## Fermi velocity and volume per atom of crystals that contain lead from calculation

Listed below are 7 crystals that contain lead, each with its Fermi velocity and volume per atom as calculated with LDA in Quantum ESPRESSO 7.5.

| crystal | mean Fermi velocity (×10⁵ m/s) | volume per atom (Å³) |
|---|---|---|
| SiGePb2 (R3m) | 8.021 | 26.7 |
| SnPbBi2 (R3m) | 9.942 | 31.3 |
| GePb (R-3m) | 10.447 | 25.7 |
| CdCu2Pb (Heusler) | 11.224 | 16.8 |
| Hg2Pb (P6/mmm) | 11.438 | 24.2 |
| CdAg2Pb (Heusler) | 11.770 | 19.9 |
| LiPb (CsCl type) | 14.170 | 20.6 |

Crystals with a higher Fermi velocity mostly have a smaller volume per atom. One exception is LiPb: its Fermi velocity is higher than that of CdCu2Pb (14.170 ×10⁵ m/s against 11.224 ×10⁵ m/s), yet its volume per atom, 20.6 Å³, is larger than that of CdCu2Pb, 16.8 Å³.